## Table of mean nearest-neighbour distance and elastic constant C11: crystals that contain silicon

We calculated the mean nearest-neighbour distance and elastic constant C11 of 11 crystals that contain silicon with PET-OMAD-S in UPET 0.3.1 and give the results in the table. The mean atomic mass is read off the formula, so it does not depend on the calculations.

```
crystal               mean nearest-neighbour distance (Å)  C11 (GPa)  mean atomic mass (u)
SiO2 (rutile)                                       1.766      401.3                    20
W2Si3C5 (I-4m2)                                     1.921      368.5                    51
NbSiC2 (P6_3mc)                                     1.952      324.0                    36
Si3Ge (P-4m2)                                       2.366      154.2                    39
NbMoSi (P-62m)                                      2.551      347.7                    72
VMo4Si10 (I4/mmm)                                   2.563      353.6                    48
ZnSiSb2 (P3m1)                                      2.579       78.1                    84
Ti2Nb3Si3 (P6_3/mcm)                                2.582      271.0                    57
HfMoSi (P-62m)                                      2.606      302.9                   101
Zr3Mo3Si2 (R32)                                     2.607      267.2                    77
Ca2Si (antifluorite)                                3.068       82.8                    36
```

The elastic constant C11 is highest for SiO2 (401.3 GPa) and lowest for ZnSiSb2 (78.1 GPa). On the whole, the mean nearest-neighbour distance falls as the elastic constant C11 rises: where the elastic constant C11 is higher, the mean nearest-neighbour distance tends to be smaller. One case against the tendency: HfMoSi has an elastic constant C11 of 302.9 GPa and Si3Ge one of 154.2 GPa, but the mean nearest-neighbour distance of HfMoSi (2.606 Å) is larger than that of Si3Ge (2.366 Å).